Table of band gaps for crystals that contain titanium

The band gaps were calculated for 15 crystals that contain titanium. The method is PBEsol. The program is Quantum ESPRESSO. All structures had been relaxed with PBE first. That is a different method from the one used here. The mean atomic mass comes from the formula, not from the calculations.

```
crystal,mean atomic mass (u),band gap (eV)
Ca2ZrTiO6 (P4mm),31.5,3.01
La4Ti3O12 (R-3),46.9,2.98
ZrHfTiO6 (P3m1),46.0,1.84
Sr2ZrTiO6 (P4/mmm),41.0,1.77
SrCaTi2O6 (P4mm),31.9,1.77
ZrTiGe2O6 (P4mm),38.0,1.61
TiSiC2 (R3m),25.0,1.22
TiNiSi (half-Heusler),44.9,0.75
Hf2TiVO8 (Pm),48.6,0.16
ZrTi3Si4 (Pmm2),43.4,0.00
HfTi2CN2 (I4/mmm),52.4,0.00
TiVO4 (P2_1/c),27.1,0.00
LaTiSO2 (P4/mmm),50.2,0.00
TiPdSi2 (Pmn2_1),52.6,0.00
TiSiN (I-4m2),30.0,0.00
```

In this table, the band gap does not follow the mean atomic mass in any clear way. Split the table into the 9 crystals that contain oxygen and the rest. The mean band gap is 1.46 eV for the first group and 0.33 eV for the second.